Table of density of states near the Fermi level and work function, films with (001) faces

The table below lists density of states near the Fermi level and work function for 10 films with (001) faces. All values were calculated with PBE in SIESTA 5.4.2. Before these calculations, the structures were relaxed with PBEsol.

| crystal | crystal structure | film | DOS within 0.2 eV of the Fermi level (states/eV per atom) | work function (eV) |
|---|---|---|---|---|
| TiPt(001) | Pmma | 14.5 Å | 0.996 | 3.4 |
| BeAu(001) | P2_13 | 9.3 Å | 0.259 | 4.9 |
| MoGe(001) | P2_13 | 7.4 Å | 0.678 | 4.0 |
| GaRu2Bi(001) | P2_1 | 10.1 Å | 1.025 | 4.0 |
| PtSi(001) | Pnma | 14.8 Å | 0.353 | 4.6 |
| Nb2W5(001) | C2/m | 10.5 Å | 0.835 | 3.3 |
| VNi2(001) | Immm | 15.0 Å | 1.090 | 4.5 |
| Hf3S4(001) | C2/m | 16.9 Å | 0.474 | 3.4 |
| Ag(001) | fcc | 16.2 Å | 0.255 | 4.1 |
| NiS(001) | rock salt | 9.3 Å | 0.913 | 5.0 |

The work function does not follow the density of states near the Fermi level in any clear way in this set.